We start with 14 crystals of space group P6/mmm that contain boron. Their volume per atom and density were calculated with PBE in GPAW, and the table shows the results. Unlike the other columns, the mean atomic mass needs no calculation of this kind, since it is fixed by the formula.

| crystal | volume per atom (Å³) | density (g/cm³) | mean atomic mass (u) |
|---|---|---|---|
| ZrAg3B2 | 14.670 | 8.2 | 73 |
| LiZn3B | 13.906 | 5.1 | 43 |
| LaLuIr6B4 | 13.759 | 15.2 | 126 |
| LuYIr6B4 | 13.466 | 15.0 | 122 |
| YCo3B2 | 10.914 | 7.3 | 48 |
| ScCo3B2 | 10.280 | 6.6 | 41 |
| ZrB2 | 10.241 | 6.1 | 38 |
| ScB2 | 10.022 | 3.7 | 22 |
| HfB2 | 9.990 | 11.1 | 67 |
| NbB2 | 9.249 | 6.9 | 38 |
| TaB2 | 9.218 | 12.2 | 68 |
| MoB2 | 8.798 | 7.4 | 39 |
| TiB2 | 8.567 | 4.5 | 23 |
| VB2 | 7.893 | 5.1 | 24 |

The density ranges from 3.7 g/cm³ for ScB2 up to 15.2 g/cm³ for LaLuIr6B4. The mean atomic mass follows the density fairly well here. In most pairs of crystals, the one with the higher density also has the higher mean atomic mass. Not every pair follows this pattern. Compare NbB2 and LiZn3B: NbB2 has the higher density, 6.9 g/cm³ to 5.1 g/cm³, and still its mean atomic mass, 38 u, is lower than the 43 u of LiZn3B. LiZn3B has the heavier atoms, yet it is less dense than NbB2. The reason lies in the volume: an atom in LiZn3B takes up 13.906 Å³, one in NbB2 only 9.249 Å³. Since density is mean atomic mass over volume per atom, this difference in volume decides the comparison.